A table of band gap, formation energy and mean nearest-neighbour distance for crystals that contain scandium

The band gap, formation energy and mean nearest-neighbour distance shown for these 13 crystals that contain scandium are calculated values, obtained with PBE in VASP 6.6.1. Mean atomic masses are fixed by the formula alone and are not outputs of the calculations. PBE tends to give band gaps that are smaller than the measured values.

```json
[
  {"crystal": "Y3Sc4N7", "structure": "R-3m", "band gap (eV)": 0.00, "formation energy (eV/atom)": -1.788, "mean nearest-neighbour distance (Å)": 2.3262, "mean atomic mass (u)": 38.9},
  {"crystal": "ScTaGe2S6", "structure": "Fm-3m", "band gap (eV)": 0.00, "formation energy (eV/atom)": -0.350, "mean nearest-neighbour distance (Å)": 2.6076, "mean atomic mass (u)": 56.4},
  {"crystal": "ScPd5", "structure": "F-43m", "band gap (eV)": 0.00, "formation energy (eV/atom)": -0.412, "mean nearest-neighbour distance (Å)": 2.7547, "mean atomic mass (u)": 96.2},
  {"crystal": "Lu2Mg9Sc", "structure": "P-3m1", "band gap (eV)": 0.00, "formation energy (eV/atom)": -0.024, "mean nearest-neighbour distance (Å)": 3.2124, "mean atomic mass (u)": 51.1},
  {"crystal": "ScGaInSb3", "structure": "I4mm", "band gap (eV)": 0.00, "formation energy (eV/atom)": -0.244, "mean nearest-neighbour distance (Å)": 2.8957, "mean atomic mass (u)": 99.1},
  {"crystal": "ScZr2HfCu4Si8", "structure": "I4mm", "band gap (eV)": 0.00, "formation energy (eV/atom)": -0.481, "mean nearest-neighbour distance (Å)": 2.5497, "mean atomic mass (u)": 55.3},
  {"crystal": "Sc2Al3InN6", "structure": "Amm2", "band gap (eV)": 0.64, "formation energy (eV/atom)": -1.028, "mean nearest-neighbour distance (Å)": 2.0593, "mean atomic mass (u)": 30.8},
  {"crystal": "YSc2Al3N6", "structure": "Cm", "band gap (eV)": 1.04, "formation energy (eV/atom)": -1.331, "mean nearest-neighbour distance (Å)": 2.0255, "mean atomic mass (u)": 28.7},
  {"crystal": "LiScIr4O8", "structure": "F-43m", "band gap (eV)": 1.28, "formation energy (eV/atom)": -1.078, "mean nearest-neighbour distance (Å)": 2.0719, "mean atomic mass (u)": 67.8},
  {"crystal": "MgScHfIn5O12", "structure": "C2", "band gap (eV)": 1.57, "formation energy (eV/atom)": -2.060, "mean nearest-neighbour distance (Å)": 2.0513, "mean atomic mass (u)": 50.7},
  {"crystal": "ScBN2", "structure": "Pna2_1", "band gap (eV)": 1.79, "formation energy (eV/atom)": -1.132, "mean nearest-neighbour distance (Å)": 1.6991, "mean atomic mass (u)": 20.9},
  {"crystal": "ScAlB2N4", "structure": "P3m1", "band gap (eV)": 1.95, "formation energy (eV/atom)": -0.779, "mean nearest-neighbour distance (Å)": 1.6763, "mean atomic mass (u)": 18.7},
  {"crystal": "K3ScCl4F2", "structure": "I4/mmm", "band gap (eV)": 4.26, "formation energy (eV/atom)": -2.389, "mean nearest-neighbour distance (Å)": 2.4694, "mean atomic mass (u)": 34.2}
]
```

Crystals with a larger band gap tend to have a smaller mean nearest-neighbour distance. One pair that goes against it is K3ScCl4F2 and YSc2Al3N6. Although K3ScCl4F2 has the larger band gap, 4.26 eV compared with 1.04 eV, its mean nearest-neighbour distance of 2.4694 Å is larger than the 2.0255 Å of YSc2Al3N6.